**Electron affinity, band gap and ionisation energy computed for a set of films with (100) faces**

Below are the calculated electron affinity, band gap and ionisation energy of 14 films with (100) faces. The calculations used HSE03 as implemented in VASP. The geometries of the crystals come from an earlier relaxation with PBEsol.

| crystal | crystal structure | film | electron affinity (eV) | band gap (eV) | ionisation energy (eV) |
|---|---|---|---|---|---|
| PbTe(100) | NiAs type | 8.9 Å | 3.813 | 0.84 | 4.654 |
| Al6SbAs2P3(100) | C2 | 18.0 Å | 4.368 | 1.25 | 5.617 |
| Hg3Te2Se(100) | I-4m2 | 9.1 Å | 4.316 | 0.98 | 5.297 |
| MgHg2SeS2(100) | I-4m2 | 6.3 Å | 4.127 | 1.71 | 5.839 |
| HfTiO4(100) | I-4m2 | 3.9 Å | 3.028 | 5.09 | 8.114 |
| TiSnO4(100) | I-4m2 | 3.8 Å | 4.494 | 4.15 | 8.645 |
| Mg4CdS5(100) | I-4m2 | 4.0 Å | 3.057 | 3.72 | 6.772 |
| AlGaInBiSb4(100) | I-4 | 6.4 Å | 4.054 | 0.98 | 5.037 |
| KC(100) | Immm | 4.7 Å | 0.881 | 3.44 | 4.320 |
| In3As2N(100) | Imm2 | 6.0 Å | 4.200 | 1.18 | 5.381 |
| SiGe3(100) | P-4m2 | 9.9 Å, H-capped | 3.236 | 1.50 | 4.736 |
| GeO2(100) | rutile | 4.4 Å | 5.648 | 4.08 | 9.723 |
| Al2GaSb2As(100) | Imm2 | 6.4 Å | 4.814 | 0.47 | 5.285 |
| ZrTiO4(100) | I-4m2 | 5.8 Å | 3.592 | 3.91 | 7.500 |

The band gap ranges from 0.47 eV for Al2GaSb2As(100) to 5.09 eV for HfTiO4(100). Crystals with a larger band gap tend to have a higher ionisation energy as well, though not in every case. The comparison of KC(100) with Hg3Te2Se(100) runs against the tendency: the band gap of KC(100) is larger (3.44 eV against 0.98 eV), whereas its ionisation energy is lower (4.320 eV against 5.297 eV). Separating the table into crystals that contain oxygen and those that do not gives mean band gaps of 4.31 eV for the 4 in the first group and 1.61 eV for the rest.